**Crystals of space group C222 that contain silver: volume per atom, lattice parameter c and lattice parameter b**

Listed: volume per atom, lattice parameter c and lattice parameter b of 8 crystals of space group C222 that contain silver, computed with PBEsol in VASP 6.6.1.

<table>
<tr><th>crystal</th><th>volume per atom (Å³)</th><th>c (Å)</th><th>b (Å)</th></tr>
<tr><td>Mg3Cu2Ag3</td><td>15.944</td><td>5.521</td><td>8.493</td></tr>
<tr><td>CoAgSn8</td><td>23.291</td><td>6.392</td><td>11.350</td></tr>
<tr><td>NiAgSn8</td><td>23.575</td><td>6.430</td><td>11.443</td></tr>
<tr><td>AgPdSn8</td><td>24.219</td><td>6.496</td><td>11.519</td></tr>
<tr><td>AgAuBi8</td><td>29.042</td><td>6.738</td><td>13.037</td></tr>
<tr><td>AgAuPb8</td><td>28.189</td><td>6.787</td><td>12.067</td></tr>
<tr><td>TiAl8Ag3</td><td>17.518</td><td>8.581</td><td>9.166</td></tr>
<tr><td>Al8Cu3Ag</td><td>15.184</td><td>8.638</td><td>8.557</td></tr>
</table>

A larger volume per atom mostly goes with a larger lattice parameter b here. Against this trend, the lattice parameter b of Mg3Cu2Ag3 (8.493 Å) is smaller than that of Al8Cu3Ag (8.557 Å), even though the volume per atom of Mg3Cu2Ag3 (15.944 Å³) is larger than that of Al8Cu3Ag (15.184 Å³). Of all entries, AgAuBi8 has the largest lattice parameter b (13.037 Å) and Mg3Cu2Ag3 the smallest (8.493 Å).